We calculated electronic permittivity, formation energy and static permittivity for 10 crystals that contain nitrogen. All values come from PBEsol calculations carried out in the unnamed plane-wave code.

```
crystal,electronic relative permittivity,formation energy (eV/atom),static relative permittivity
MgSiN2 (I-42d),4.52,-1.25,9.09
HfSi2N4 (Pm),5.43,-1.17,10.57
ZrSi4GeN8 (Pm),5.15,-0.99,10.40
SiN (Pnnm),5.35,-0.94,8.51
ScInN2 (Cm),6.84,-0.87,12.89
Si3Ge3N8 (R-3m),6.10,-0.55,14.94
MgZn3C4N8 (R-3m),4.60,-0.19,15.12
Ge3N4 (I-43d),5.82,-0.11,12.34
Zn2CdC3N6 (C2/m),4.90,0.01,16.09
ZnCdC2N4 (R-3m),4.82,0.04,16.24
```

The highest formation energy in the table belongs to ZnCdC2N4 (0.04 eV/atom), the lowest to MgSiN2 (−1.25 eV/atom). In most pairs of crystals, the one with the higher formation energy also has the higher static permittivity. The tendency does not hold for SiN and HfSi2N4. Although the formation energy of SiN is higher (−0.94 eV/atom compared with −1.17 eV/atom), its static permittivity of 8.51 is lower than the 10.57 of HfSi2N4. Separating the table into crystals that contain carbon and those that do not gives mean formation energies of −0.05 eV/atom for the 3 in the first group and −0.84 eV/atom for the rest.